The table we put together listed the maximum atomic spin moment and density of states near the Fermi level of 9 crystals of space group P4/mmm, all calculated with PBEsol in VASP 6.6.1. Before any of this, the crystal structures had been relaxed with PBE.

\begin{tabular}{lrr}
\hline
crystal & max. spin moment of an atom (μB) & DOS within 0.2 eV of the Fermi level (states/eV per atom) \\
\hline
MnFe3Co2 & 2.784 & 0.9 \\
Fe2Ni5Pt3 & 2.847 & 1.2 \\
Mn3Fe2Ni5 & 3.512 & 1.0 \\
LaTiAl2O6 & 0.983 & 0.2 \\
FeCo7 & 2.551 & 1.1 \\
BaTi3O6 & 1.455 & 0.4 \\
La2AlFeO6 & 2.101 & 0.3 \\
Al2CoNi & 0.495 & 0.5 \\
RuSnPb2O6 & 0.892 & 0.4 \\
\hline
\end{tabular}

Fe2Ni5Pt3 stood out with the highest density of states near the Fermi level of the set, 1.2 states/eV per atom, and LaTiAl2O6 with the lowest density of states near the Fermi level, 0.2 states/eV per atom. Crystals whose maximum atomic spin moment was larger usually had a density of states near the Fermi level that was higher as well, with some exceptions.

One exception was La2AlFeO6 against Al2CoNi. La2AlFeO6 had the larger maximum atomic spin moment (2.101 μB against 0.495 μB), yet its density of states near the Fermi level was lower, 0.3 states/eV per atom against 0.5 states/eV per atom. When we split the table, the 4 crystals that contain oxygen averaged a density of states near the Fermi level of 0.3 states/eV per atom and the rest one of 0.9 states/eV per atom.